Each of the 13 titanium vacancies below is given with its maximum shift of a host atom and outward shift of the neighbours. These were calculated with PET-MAD-S 1.6 in UPET.

| crystal | crystal structure | defect | max. shift of a host atom (Å) | mean outward shift of neighbours (Å) |
|---|---|---|---|---|
| HfTiSi2 | Pmc2_1 | Ti vacancy (site 1 of 2), cell of 31 atoms | 0.10 | −0.06 |
| TiTaSi2 | P-6m2 | Ti vacancy, cell of 35 atoms | 0.12 | −0.08 |
| ZrHfTi2W8 | P3m1 | Ti vacancy (next to 3 Ti, 12 W and 1 Zr), cell of 35 atoms | 0.03 | 0.01 |
| Hf2TiCN2 | P3m1 | Ti vacancy, cell of 23 atoms | 0.11 | 0.08 |
| HfTiN2 | P4/mmm | Ti vacancy, cell of 31 atoms | 0.09 | 0.09 |
| Zr3TiN4 | P4/mmm | Ti vacancy, +0.75% biaxial strain in the (001) plane, cell of 31 atoms | 0.14 | 0.14 |
| Ti3Se4 | P6_3/m | Ti vacancy, cell of 27 atoms | 0.09 | −0.01 |
| TiB2 | P6/mmm | Ti vacancy, cell of 23 atoms | 0.01 | −0.01 |
| Ti3Co3Si2Ge | P-62m | Ti vacancy, cell of 26 atoms | 0.47 | −0.10 |
| Hf2Ti3C2N3 | R3m | Ti vacancy (site 3 of 3), cell of 39 atoms | 0.11 | 0.08 |
| ZrTi3P2Te4 | – | Ti vacancy (site 3 of 3), sheet, cell of 19 atoms | 0.46 | 0.10 |
| Ti7WN8 | P-3m1 | Ti vacancy (site 1 of 3), cell of 31 atoms | 0.22 | 0.07 |
| Ti6GaBSb | P-6 | Ti vacancy (14-fold site), cell of 26 atoms | 0.13 | 0.10 |

Of these crystals, the Ti vacancy in Zr3TiN4 has the largest outward shift of the neighbours, at 0.14 Å. The Ti vacancy in Ti3Co3Si2Ge has the smallest outward shift of the neighbours, at −0.10 Å. The maximum shift of a host atom does not follow the outward shift of the neighbours in any clear way. Crystals that contain silicon, 3 of them, have a mean outward shift of the neighbours of −0.08 Å. The remaining ones have a mean of 0.07 Å.